On the density and formation energy of crystals that contain tellurium

The following table gives the density and formation energy of 18 crystals that contain tellurium. Every value in it was calculated with PBEsol in VASP 6.6.1.

| crystal | structure | density (g/cm³) | formation energy (eV/atom) |
|---|---|---|---|
| Ti2TeS3 | R-3m | 4.36 | -1.164 |
| ZnCdTe2 | Pmc2_1 | 5.80 | -0.375 |
| CaSn3Te4 | Pm-3m | 6.02 | -0.618 |
| CdHgPb6Te6Se2 | Imm2 | 8.13 | -0.331 |
| Mn2SiTeO7 | Cm | 4.82 | -1.744 |
| CuAsTe2 | R-3m | 7.35 | 0.021 |
| Sr2ZnTeO6 | I4/m | 6.14 | -2.121 |
| Zn3CdTe4 | Pmm2 | 5.77 | -0.387 |
| Pd4Te5Se3 | P3m1 | 8.15 | -0.353 |
| HfWTe8 | P422 | 7.98 | -0.259 |
| TaNbTe8 | P422 | 7.50 | -0.304 |
| CdHgTeSe | I-4m2 | 6.86 | -0.306 |
| Ge2Bi2Te4Se | Cm | 6.98 | -0.118 |
| Na4TeSeO6 | P3 | 3.68 | -1.482 |
| GaInHgTe4 | Ama2 | 6.44 | -0.229 |
| ZnCdTe2 | I-42d | 5.82 | -0.386 |
| In2TeS | R-3m | 6.37 | -0.334 |
| Sc2GeTe4 | Cccm | 5.69 | -0.801 |

The formation energy ranges from -2.121 eV/atom for Sr2ZnTeO6 up to 0.021 eV/atom for CuAsTe2. Broadly, I see formation energy and density rising and falling together here, in the sense that a higher formation energy tends to come with a higher density. Compare GaInHgTe4 and Pd4Te5Se3. The formation energy is -0.229 eV/atom for GaInHgTe4 and -0.353 eV/atom for Pd4Te5Se3, the density 6.44 g/cm³ and 8.15 g/cm³. Here the crystal with the higher formation energy has the lower density, contrary to the trend. Another exception I want to point out is Zn3CdTe4 against Sr2ZnTeO6: Zn3CdTe4 has the higher formation energy (-0.387 eV/atom versus -2.121 eV/atom), but its density of 5.77 g/cm³ is lower than the 6.14 g/cm³ of Sr2ZnTeO6. The mean formation energy is -1.782 eV/atom for the 3 crystals that contain oxygen and -0.396 eV/atom for all others.